Electron affinity, band gap and ionisation energy of films with (010) faces that contain oxygen

We worked through 13 films with (010) faces that contain oxygen in GPAW 26.7.0, computing the electron affinity, band gap and ionisation energy of each with PBEsol, and the results went into the table below. The geometries came from an earlier relaxation with PBE.

| crystal | crystal structure | film | electron affinity (eV) | band gap (eV) | ionisation energy (eV) |
|---|---|---|---|---|---|
| ZrO2(010) | – | 8 Å, Zr at the surface | 1.585 | 2.2 | 3.819 |
| TeO2(010) | P2_12_12_1 | 7.7 Å | 2.533 | 2.9 | 5.386 |
| Zr2WO6(010) | – | 8 Å, W at the surface | 4.301 | 1.3 | 5.627 |
| Ta2O5(010) | Cmmm | 13.1 Å | 4.985 | 0.7 | 5.685 |
| Zr2SnO6(010) | – | 8 Å, Sn at the surface | 4.300 | 1.6 | 5.890 |
| Si2N2O(010) | Cmc2_1 | 8.3 Å | 3.617 | 3.0 | 6.576 |
| LiNO2(010) | Imm2 | 12.9 Å | 4.877 | 1.9 | 6.729 |
| GeSnO4(010) | Cmmm | 10.0 Å | 6.437 | 0.8 | 7.227 |
| HfTiO4(010) | P2_1/m | 5.5 Å | 3.798 | 3.6 | 7.413 |
| MgTi2O5(010) | Cmcm | 9.8 Å | 5.154 | 2.5 | 7.630 |
| GeO2(010) | Pbcn | 8.1 Å | 6.519 | 1.2 | 7.768 |
| TiGeO4(010) | Cmmm | 6.5 Å | 6.243 | 1.6 | 7.878 |
| SiGeO4(010) | P2_1/c | 4.4 Å | 5.527 | 3.0 | 8.498 |

We saw electron affinity follow ionisation energy in the main, so that a higher ionisation energy usually went with a larger electron affinity. Take HfTiO4(010) and Ta2O5(010). HfTiO4(010) had a higher ionisation energy (7.413 eV vs. 5.685 eV) but a smaller electron affinity (3.798 eV vs. 4.985 eV), which went against the trend. Likewise, when we put Si2N2O(010) next to Zr2WO6(010), Si2N2O(010) had the higher ionisation energy at 6.576 eV compared with 5.627 eV, but for electron affinity it was the other way round from what the trend suggested, with 3.617 eV for Si2N2O(010) being smaller than 4.301 eV for Zr2WO6(010).